# Crystals that contain antimony: elastic constant C12 and transverse speed of sound

The table lists the elastic constant C12 and transverse speed of sound of 10 crystals that contain antimony, calculated with PBE+D3(BJ) in CP2K. The mean atomic mass needs no calculation beyond the formula itself.

| crystal | structure | mean atomic mass (u) | C12 (GPa) | transverse speed of sound (km/s) |
|---|---|---|---|---|
| Al4SbP3 | P-43m | 40 | 57.62 | 3.71 |
| AlBSbN | R3m | 43 | 63.99 | 3.49 |
| InBSbN | P3m1 | 65 | 66.07 | 2.70 |
| Al4Sb3As | P-43m | 69 | 42.34 | 2.80 |
| Al2GaSb2As | P3m1 | 74 | 38.68 | 2.59 |
| AlInB2Sb4 | P-4m2 | 81 | 38.33 | 2.51 |
| In4SbP3 | I-42m | 84 | 45.64 | 2.33 |
| InAlSb2 | R3m | 96 | 30.81 | 2.22 |
| InAlSb2 | P3m1 | 96 | 33.45 | 2.19 |
| AlGaIn2Sb4 | R3m | 102 | 30.34 | 2.12 |

The highest transverse speed of sound belongs to Al4SbP3 (3.71 km/s) and the lowest to AlGaIn2Sb4 (2.12 km/s). Crystals with a higher transverse speed of sound mostly have a lower mean atomic mass.

Al4Sb3As and InBSbN go against this: Al4Sb3As has the higher transverse speed of sound (2.80 km/s against 2.70 km/s), yet its mean atomic mass is higher (69 u against 65 u). The 6 crystals that contain indium have a mean transverse speed of sound of 2.35 km/s. The others average 3.15 km/s.